Each row of the table is one of 9 films that contain tellurium. The columns give the band gap and ionisation energy. These are results of r2SCAN calculations in VASP.

| crystal | crystal structure | film | band gap (eV) | ionisation energy (eV) |
|---|---|---|---|---|
| CdTe(10-10) | wurtzite | 15.8 Å | 1.554 | 5.54 |
| Cd2TeSe(110) | – | 9 Å, Te at the surface | 1.641 | 5.54 |
| MgCd2Te2Se(010) | Cm | 6.7 Å | 2.273 | 5.81 |
| Zn5Te4Se(11-20) | R3m | 6.4 Å | 1.996 | 5.55 |
| BaSrTe2(001) | – | 13 Å, Ba at the surface | 1.961 | 4.19 |
| Cd5Te4S(11-20) | R3m | 4.5 Å | 2.390 | 5.73 |
| MgZnTe2(11-20) | P3m1 | 4.4 Å | 3.358 | 6.09 |
| CdPbTeSe(11-20) | R3m | 6.4 Å | 1.989 | 5.17 |
| TeO2(101) | P4_12_12 | 12.2 Å | 3.046 | 6.34 |

The highest ionisation energy in the table belongs to TeO2(101), at 6.34 eV. The lowest belongs to BaSrTe2(001), at 4.19 eV. The band gap and the ionisation energy tend to rise together. There may be exceptions. Compare BaSrTe2(001) with CdTe(10-10). BaSrTe2(001) has a band gap of 1.961 eV, CdTe(10-10) one of 1.554 eV. Still, BaSrTe2(001) has a lower ionisation energy, with 4.19 eV against 5.54 eV. BaSrTe2(001) and CdPbTeSe(11-20) have nearly the same band gap: 1.961 eV and 1.989 eV. Their ionisation energies differ clearly: 4.19 eV and 5.17 eV.